Table of net spin moments per atom for crystals of space group Pnma

This table holds calculated net spin moments per atom for 9 crystals of space group Pnma. The method is r2SCAN, and the program is the unnamed code. Before these calculations, the structures had been relaxed with PBE. Unlike the other columns, the mean atomic mass is taken from the formula alone.

| crystal | net moment per atom (μB) | mean atomic mass (u) |
|---|---|---|
| FeHO2 | 0.000 | 22.2 |
| LiMnAsO4 | 0.714 | 28.7 |
| VSeO5 | 0.143 | 30.0 |
| NaMnAsO4 | 0.714 | 31.0 |
| YNiO3 | 0.200 | 39.1 |
| GdScO3 | 1.400 | 50.0 |
| NbCrP | 0.616 | 58.6 |
| CrAs | 1.420 | 63.5 |
| MnCuAs | 1.387 | 64.5 |

The net spin moment per atom ranges from 0.000 μB for FeHO2 up to 1.420 μB for CrAs. Crystals with a larger net spin moment per atom mostly have a higher mean atomic mass too. Compare LiMnAsO4 and YNiO3. The net spin moment per atom of LiMnAsO4 is larger, 0.714 μB against 0.200 μB, but its mean atomic mass is lower: 28.7 u against 39.1 u.